All transverse speed of sound and maximum zone-centre phonon frequency without LO shift values for the 7 crystals of three elements below were calculated in GPAW 26.7.0 at the PBE level.

| crystal | transverse speed of sound (km/s) | max. phonon at Γ, no LO shift (cm⁻¹) |
|---|---|---|
| ZrTaC2 (P4/mmm) | 4.4 | 616.1 |
| HfTa3C4 (Pm-3m) | 4.0 | 657.3 |
| NbGaC2 (P6_3mc) | 3.2 | 805.6 |
| Sc3GaGe (Pm-3m) | 3.2 | 372.7 |
| K2LiSb (Cmcm) | 1.9 | 439.7 |
| Hg2SeS (R-3m) | 1.4 | 174.1 |
| AlCoCu (half-Heusler) | 0.8 | 296.1 |

The transverse speed of sound ranges from 0.8 km/s for AlCoCu up to 4.4 km/s for ZrTaC2. There is a general tendency for the transverse speed of sound to be higher in crystals whose maximum zone-centre phonon frequency without LO shift is higher. NbGaC2 and ZrTaC2 go against this: NbGaC2 has the higher maximum zone-centre phonon frequency without LO shift of the two (805.6 cm⁻¹ against 616.1 cm⁻¹), yet its transverse speed of sound is lower (3.2 km/s against 4.4 km/s). A mean transverse speed of sound of 3.9 km/s is found for the 3 crystals that contain carbon, against 1.8 km/s for all other entries.